# Computed volume per atom and density of selected crystals of space group Amm2

7 crystals of space group Amm2 are listed below with their volume per atom and density. All values were calculated with PBE in the unnamed code.

| crystal | volume per atom (Å³) | density (g/cm³) |
|---|---|---|
| SrMg6Si | 25.1 | 2.2 |
| CaMg6V | 23.8 | 2.1 |
| Ga4As3P | 23.0 | 4.8 |
| Mg6TiW | 19.9 | 3.9 |
| Al2P3 | 18.8 | 2.6 |
| AuW2N3 | 18.7 | 9.0 |
| WSi4 | 15.3 | 6.4 |

Where the volume per atom is larger, the density is usually lower. Compare Ga4As3P and Al2P3: volume per atom 23.0 Å³ against 18.8 Å³, density 4.8 g/cm³ against 2.6 g/cm³. Despite the larger volume per atom, Ga4As3P has the higher density. Ga4As3P is the denser of the two although its volume per atom is larger. The reason is the mean atomic mass: 67 u for Ga4As3P against 29 u for Al2P3. Although Al2P3 and AuW2N3 are close in volume per atom (18.8 Å³ and 18.7 Å³), the density of Al2P3 is 2.6 g/cm³ and that of AuW2N3 is 9.0 g/cm³. Averaged over the 3 crystals that contain tungsten, the volume per atom is 18.0 Å³. Averaged over the others, it is 22.7 Å³. SrMg6Si has the largest volume per atom in the table (25.1 Å³), and WSi4 has the smallest volume per atom (15.3 Å³).